We calculated Young's moduli for 11 crystals of space group R-3m. The method was PBEsol, and the program was GPAW 26.7.0. The mean atomic mass comes directly from the formula, not from the calculations.

| crystal | mean atomic mass (u) | Young's modulus (GPa) |
|---|---|---|
| CsYSe2 | 94.94 | 58 |
| SiGe | 50.36 | 136 |
| LaAgF4 | 53.80 | 51 |
| Tl2BrCl | 131.03 | 20 |
| CsScSe2 | 83.95 | 64 |
| BaCaF4 | 42.23 | 68 |
| MgHf2B6 | 49.57 | 482 |
| AlNi | 42.84 | 178 |
| MgPd | 65.36 | 82 |
| CsLaSe2 | 107.44 | 48 |
| ScAlN2 | 24.99 | 397 |

The mean atomic mass and the Young's modulus tend to move in opposite directions. One exception involves SiGe and BaCaF4. Of the two, SiGe has the higher mean atomic mass, 50.36 u to 42.23 u. Its Young's modulus, at 136 GPa, is higher than the 68 GPa of BaCaF4. CsScSe2 and LaAgF4 are another exception. CsScSe2 has the higher mean atomic mass, at 83.95 u against 53.80 u. Yet its Young's modulus is higher, at 64 GPa against 51 GPa.